### Table of electron affinity and ionisation energy for films that contain fluorine

The table holds calculated electron affinity and ionisation energy for 9 films that contain fluorine. The method was PBE, and the program was SIESTA. The crystal structures were relaxed beforehand with PBEsol.

<table>
<tr><th>crystal</th><th>crystal structure</th><th>film</th><th>electron affinity (eV)</th><th>ionisation energy (eV)</th></tr>
<tr><td>MgZnHF3(110)</td><td>Cmcm</td><td>13.5 Å</td><td>2.20</td><td>7.696</td></tr>
<tr><td>SnF2(001)</td><td>P2_12_12_1</td><td>12.4 Å</td><td>1.92</td><td>5.432</td></tr>
<tr><td>Si3F(111)</td><td>–</td><td>9 Å, H-capped, F at the surface</td><td>5.58</td><td>6.484</td></tr>
<tr><td>PdF4(100)</td><td>I4_1md</td><td>13.2 Å</td><td>8.57</td><td>8.598</td></tr>
<tr><td>AlFeF5(100)</td><td>Immm</td><td>5.4 Å</td><td>4.47</td><td>4.488</td></tr>
<tr><td>Cs2PdF6(110)</td><td>Fm-3m</td><td>9.5 Å</td><td>5.08</td><td>7.079</td></tr>
<tr><td>NaMgF3(100)</td><td>Pnma</td><td>5.5 Å</td><td>1.57</td><td>7.541</td></tr>
<tr><td>Li2HfF6(10-10)</td><td>P-31m</td><td>8.6 Å</td><td>0.95</td><td>8.643</td></tr>
<tr><td>Cs2NiF6(110)</td><td>Fm-3m</td><td>6.2 Å</td><td>5.40</td><td>7.114</td></tr>
</table>

There is no clear connection between the ionisation energy and the electron affinity in these data. Of all the crystals, PdF4(100) has the largest electron affinity. It is 8.57 eV. At the other end stands Li2HfF6(10-10), with 0.95 eV. Compare PdF4(100) with Li2HfF6(10-10). The ionisation energy is almost equal, 8.598 eV and 8.643 eV. But the electron affinity is 8.57 eV for PdF4(100) and 0.95 eV for Li2HfF6(10-10).